Calculated values: band gaps of crystals that contain sulfur

Below are 10 crystals that contain sulfur with their band gaps. The values come from calculations with HSE06@PBE, run in GPAW. All calculations start from structures relaxed with PBE. Unlike the other values, the mean atomic mass follows directly from the formula.

```
crystal         structure  band gap (eV)  mean atomic mass (u)
Li8SO3              Pm-3m          4.693                    11
SrMgSO                R3m          3.331                    40
Na3SbS4           P-42_1c          2.935                    40
Lu4S3O3                Cm          2.907                    84
Mg3Cd3TeS5           P31m          2.487                    58
Mg3Zn2Cd3Se3S5         Cm          2.467                    59
Be3HgS4              P3m1          1.979                    44
ZrHf3S8              Pmm2          1.736                    74
ZnBeTeS               R3m          1.696                    59
CdPbS2                 Cm          1.595                    96
```

Li8SO3 has the largest band gap in the table, 4.693 eV. CdPbS2 has the smallest band gap, 1.595 eV. Crystals with a higher mean atomic mass mostly have a smaller band gap.

Lu4S3O3 and Be3HgS4 go against this. The mean atomic mass of Lu4S3O3 is higher, 84 u against 44 u. Yet its band gap is larger, 2.907 eV against 1.979 eV. The table can be split by whether the crystals contain oxygen. The 3 that do have a mean band gap of 3.644 eV. The others have a mean of 2.128 eV.